# On the mean nearest-neighbour distance and surface energy of films with (010) faces

We calculated the mean nearest-neighbour distance and surface energy of 12 films with (010) faces with SevenNet-l3i5 in SevenNet 0.13.0. The table reports the results.

| crystal | crystal structure | film | mean nearest-neighbour distance (Å) | surface energy (J/m²) |
|---|---|---|---|---|
| TiSi(010) | Cmmm | 4.1 Å | 2.6374 | 1.29 |
| TiAl3NiPt(010) | Amm2 | 5.8 Å | 2.5825 | 1.33 |
| HfPdSi(010) | Pnma | 3.9 Å | 2.5471 | 1.80 |
| Nb6AsP5(010) | Imm2 | 15.0 Å | 2.5098 | 2.44 |
| HfTiSi2(010) | Pmc2_1 | 5.1 Å | 2.5071 | 2.00 |
| PdSi(010) | Pnma | 8.6 Å | 2.4321 | 1.18 |
| Fe3CoNiPd(010) | Cm | 3.6 Å | 2.4013 | 1.66 |
| NiPtSi2(010) | Pmc2_1 | 17.2 Å | 2.3193 | 1.83 |
| Ni2SiGe(010) | P2_1/m | 10.1 Å | 2.2957 | 1.41 |
| CaF2(010) | Pnma | 3.6 Å | 2.2542 | 0.26 |
| Ta2MoCN2(010) | Amm2 | 4.5 Å | 2.0191 | 2.60 |
| TiNbO4(010) | Cmmm | 3.4 Å | 1.9683 | 0.88 |

Within this set, knowing the surface energy of a crystal says little about its mean nearest-neighbour distance. The surface energy is highest for Ta2MoCN2(010) (2.60 J/m²). It is lowest for CaF2(010) (0.26 J/m²).